## Volume per atom and maximum zone-centre phonon frequency without LO shift for a set of crystals of four elements

Below are volume per atom and maximum zone-centre phonon frequency without LO shift for 13 crystals of four elements, as obtained from calculations with SevenNet-l3i5 in SevenNet.

\begin{tabular}{lrrr}
\hline
crystal & structure & volume per atom (Å³) & max. phonon at Γ, no LO shift (cm⁻¹) \\
\hline
HfTi2Pb3O9 & Cmmm & 13.206 & 769 \\
Ba3MgNb2O9 & P-3m1 & 14.271 & 750 \\
ZrTi2MoO8 & C222 & 13.082 & 741 \\
ScTaSn2O6 & P4/mmm & 13.579 & 740 \\
CaSn2PbO6 & P4mm & 14.035 & 677 \\
V2CdGeO6 & R3 & 12.264 & 674 \\
HfTi2TaO8 & P-4m2 & 10.606 & 664 \\
VAlAg4O6 & F222 & 12.543 & 608 \\
ScTi2BiO6 & R3 & 11.917 & 498 \\
EuAl9PdRh & P-6m2 & 18.828 & 452 \\
TiWSi2Ge2 & F222 & 15.022 & 370 \\
AlCoCuIr & I-4m2 & 12.717 & 288 \\
ScZrVMn & Pmmm & 17.509 & 270 \\
\hline
\end{tabular}

Sorting the entries by volume per atom does not produce any clear trend in maximum zone-centre phonon frequency without LO shift. EuAl9PdRh has the largest volume per atom, at 18.828 Å³. HfTi2TaO8 has the smallest, at 10.606 Å³.